**Density of states near the Fermi level, formation energy and volume per atom of crystals that contain tungsten**

This table gives calculated values of density of states near the Fermi level, formation energy and volume per atom for 11 crystals that contain tungsten. The calculations were done with PBE+D3(BJ) in VASP. Bear in mind that the mean atomic mass needs no calculation of this kind, since it comes straight from the formula.

| crystal | structure | DOS within 0.2 eV of the Fermi level (states/eV per atom) | mean atomic mass (u) | formation energy (eV/atom) | volume per atom (Å³) |
|---|---|---|---|---|---|
| NbWBr2N2 | Cm | 0.30 | 77.43 | -0.4023 | 16.331 |
| VWS4 | P-6m2 | 0.30 | 60.50 | -0.9690 | 16.943 |
| ReW2S6 | Cm | 0.46 | 82.92 | -0.7489 | 17.136 |
| ReWS4 | P-6m2 | 0.59 | 83.05 | -0.6511 | 17.156 |
| W2Se | P4/nmm | 0.56 | 148.88 | 0.0555 | 17.222 |
| NbWI2N2 | Cm | 0.32 | 93.09 | -0.1215 | 18.063 |
| PtWS4 | P2/m | 0.46 | 84.53 | -0.3973 | 18.282 |
| TaWTe2S2 | P-6m2 | 0.61 | 114.02 | -0.6119 | 21.148 |
| WSnSe3S | P3m1 | 0.36 | 95.25 | -0.2787 | 21.616 |
| TaWTe3Se | P3m1 | 0.67 | 137.76 | -0.2677 | 23.823 |
| WS3 | ReO3 type | 0.63 | 70.00 | -0.0668 | 25.131 |

The volume per atom and the density of states near the Fermi level tend to rise together in this table, although not without exception. Compare WSnSe3S with ReWS4. Although WSnSe3S has the larger volume per atom of the two (21.616 Å³ and 17.156 Å³), its density of states near the Fermi level of 0.36 states/eV per atom is lower than the 0.59 states/eV per atom of ReWS4.

We see this again for NbWI2N2 and ReW2S6. Here NbWI2N2 has the larger volume per atom, 18.063 Å³ compared with 17.136 Å³ for ReW2S6. Even so, its density of states near the Fermi level is lower, at 0.32 states/eV per atom as opposed to 0.46 states/eV per atom. The volume per atom of VWS4 is 16.943 Å³, very close to the 17.156 Å³ of ReWS4. Their density of states near the Fermi level, on the other hand, is quite different, at 0.30 states/eV per atom and 0.59 states/eV per atom.